UPET was used with PET-OMat-S+D3(BJ) for all entries. The table holds volume per atom and longitudinal speed of sound. It covers 7 crystals that contain sulfur.

| crystal | structure | volume per atom (Å³) | longitudinal speed of sound (km/s) |
|---|---|---|---|
| Ca2Mg4Se3S3 | P2/c | 20.2 | 6.052 |
| Ag2BiSbS4 | C2/m | 21.0 | 3.923 |
| MgZn2Cd3S6 | P3m1 | 22.7 | 4.633 |
| FeSeS | P2_12_12 | 14.7 | 6.877 |
| Cd3TeSeS | P3m1 | 29.4 | 3.480 |
| ZnCd5SeS5 | Cm | 24.7 | 4.113 |
| Na2Se2S | Cmc2_1 | 22.8 | 3.596 |

Among these crystals, Cd3TeSeS has the largest volume per atom. FeSeS has the smallest one. The longitudinal speed of sound tends to go against the volume per atom. Crystals whose volume per atom is larger mostly have a longitudinal speed of sound that is lower. Not every pair fits. MgZn2Cd3S6 has the larger volume per atom, 22.7 Å³ compared with 21.0 Å³ for Ag2BiSbS4. Its longitudinal speed of sound, 4.633 km/s, is higher than the 3.923 km/s of Ag2BiSbS4. 3 of the crystals contain cadmium. Their mean volume per atom is 25.6 Å³. For the others it is 19.7 Å³.